I calculated effective electron mass and band gap for 18 crystals that contain germanium with PBE, using GPAW. The results are collected in the table below. The geometries had been relaxed with PBEsol before I ran these calculations.

| crystal | electron mass (mₑ) | band gap (eV) |
|---|---|---|
| Ge2SnN4 (R3m) | 0.15 | 1.01 |
| GePbTeS (R3m) | 0.15 | 0.46 |
| GeSnO4 (I4_1/a) | 0.17 | 1.29 |
| GePb2O6 (C2) | 0.20 | 0.30 |
| ZnCdGeO4 (Imma) | 0.20 | 0.85 |
| Mg2GeSnN4 (Pc) | 0.21 | 1.88 |
| SiGeSn2O8 (Immm) | 0.23 | 1.50 |
| MgCdGe2O6 (R3) | 0.25 | 2.48 |
| SiGe5N8 (I-4) | 0.26 | 2.32 |
| In2SiGeO7 (Cm) | 0.30 | 2.57 |
| HfGeSn2O8 (Pm) | 0.33 | 1.74 |
| Si2GeSnO8 (Pm) | 0.33 | 2.37 |
| Ge2N2O (Imm2) | 0.34 | 2.76 |
| ZnGeP2 (I-42d) | 0.36 | 1.18 |
| HfSi4GeN8 (I-4) | 0.51 | 2.55 |
| Ge2CO6 (C222) | 0.54 | 3.41 |
| Li2GeN2 (I4/mmm) | 0.57 | 1.43 |
| ZrHfSiGeO8 (I-4m2) | 1.49 | 4.79 |

Averaged over the 3 crystals that contain hafnium, the effective electron mass is 0.78 mₑ, against 0.28 mₑ for the remaining ones. In most cases I see a larger effective electron mass go along with a larger band gap. This does not hold for In2SiGeO7 and Li2GeN2. Although In2SiGeO7 has the larger band gap (2.57 eV against 1.43 eV), its effective electron mass of 0.30 mₑ is smaller than that of Li2GeN2, 0.57 mₑ. The band gaps here are from PBE, which usually gives smaller values than measurement.